Below are the calculated lattice parameter a and formation energy of 6 crystals of space group P4mm. All values come from revPBE calculations in VASP 6.6.1.

| crystal | a (Å) | formation energy (eV/atom) |
|---|---|---|
| Hf2Si2PI | 3.5901 | −0.5530 |
| Hf2Si2PCl | 3.5844 | −0.7428 |
| Hf2Si2PBr | 3.5604 | −0.6515 |
| TaWMo2N2 | 3.0803 | −0.3447 |
| Ti2TaWN2 | 3.0774 | −0.4133 |
| Hf2TaWN2 | 3.0351 | −0.3419 |

The formation energy and the lattice parameter a tend to run in opposite directions: a higher formation energy usually comes with a smaller lattice parameter a. The tendency fails for Hf2Si2PI and Hf2Si2PCl. Although Hf2Si2PI has the higher formation energy, −0.5530 eV/atom against −0.7428 eV/atom, its lattice parameter a of 3.5901 Å is larger than the 3.5844 Å of Hf2Si2PCl.

Along Hf2Si2PCl 3.5844 Å, Hf2Si2PBr 3.5604 Å, Hf2Si2PI 3.5901 Å, where a single element moves down its group, the lattice parameter a goes up at some steps and down at others. The lattice parameter a ranges from 3.0351 Å for Hf2TaWN2 to 3.5901 Å for Hf2Si2PI.